Crystals that contain niobium: formation energy, density of states near the Fermi level and mean nearest-neighbour distance

This table covers 10 crystals that contain niobium. For each, it gives the formation energy, density of states near the Fermi level and mean nearest-neighbour distance. We calculated them with LDA in VASP.

\begin{tabular}{lrrrr}
\hline
crystal & structure & formation energy (eV/atom) & DOS within 0.2 eV of the Fermi level (states/eV per atom) & mean nearest-neighbour distance (Å) \\
\hline
SrCaNb2O6 & P4/mmm & -3.2257 & 0.24 & 2.1480 \\
SrNbO3 & cubic perovskite & -3.1757 & 0.23 & 2.1597 \\
SrTaNb2O6 & Amm2 & -2.7193 & 0.33 & 2.0288 \\
ZrNb4N5 & R-3m & -1.5787 & 0.46 & 2.1862 \\
Nb4AlN5 & R-3m & -1.4150 & 0.39 & 2.1261 \\
NbWS4 & P-6m2 & -1.1159 & 0.41 & 2.4186 \\
NbSi2 & P6\_422 & -0.6360 & 0.39 & 2.5662 \\
TaNbMoC3 & I4mm & -0.4085 & 0.38 & 2.1731 \\
NbW5 & Cmmm & -0.0531 & 0.40 & 2.7182 \\
Hf5Nb3 & Pm & 0.1537 & 1.16 & 2.7823 \\
\hline
\end{tabular}

In most cases, a higher formation energy comes with a larger mean nearest-neighbour distance. SrTaNb2O6 and SrCaNb2O6 go against this trend. SrTaNb2O6 has the higher formation energy of the two, −2.7193 eV/atom against −3.2257 eV/atom. Yet its mean nearest-neighbour distance is smaller: 2.0288 Å against 2.1480 Å. Nb4AlN5 and SrNbO3 also break the trend. Nb4AlN5 has the higher formation energy, −1.4150 eV/atom compared with −3.1757 eV/atom. But its mean nearest-neighbour distance, 2.1261 Å, is smaller than the 2.1597 Å of SrNbO3.